# Platinum-doped crystals that contain ruthenium: distance to the site's neighbours and substitution energy

With PBEsol in VASP, we calculate the distance to the site's neighbours and substitution energy of 8 platinum-doped crystals that contain ruthenium and list them below.

\begin{tabular}{lrrrr}
\hline
crystal & crystal structure & defect & mean distance to neighbours (Å) & substitution energy (eV) \\
\hline
Al4RhRu3 & Im-3m & Pt-doped, cell of 32 atoms & 2.6098 & -0.345 \\
NiRuGe2 & Pmn2\_1 & Pt-doped, cell of 32 atoms & 2.5123 & -0.026 \\
ThRu2 & I4\_1/amd & Pt-doped, +1\% biaxial strain in the (001) plane, cell of 24 atoms & 2.7178 & -1.321 \\
RuSb2 & Pnnm & Pt-doped, cell of 24 atoms & 2.6738 & -0.397 \\
Al2NiAgRu & I4mm & Pt-doped, cell of 25 atoms & 2.8045 & -1.095 \\
NbAl2Ru & I-4m2 & Pt-doped, cell of 32 atoms & 2.7788 & -0.559 \\
IrRu5 & R32 & Pt-doped, cell of 24 atoms & 2.6838 & 0.279 \\
IrRu & R-3m & Pt-doped, cell of 32 atoms & 2.7109 & -0.046 \\
\hline
\end{tabular}

The distance to the site's neighbours ranges from 2.5123 Å for Pt-doped NiRuGe2 to 2.8045 Å for Pt-doped Al2NiAgRu. The distance to the site's neighbours and the substitution energy mostly move in opposite directions in this table. Pt-doped IrRu5 and Pt-doped Al4RhRu3 break the tendency. The distance to the site's neighbours is larger for Pt-doped IrRu5 (2.6838 Å, against 2.6098 Å), while the substitution energy is higher for Pt-doped IrRu5 (0.279 eV, against -0.345 eV).

The defects are neutral, and their energies refer to atoms exchanged with the pure elements.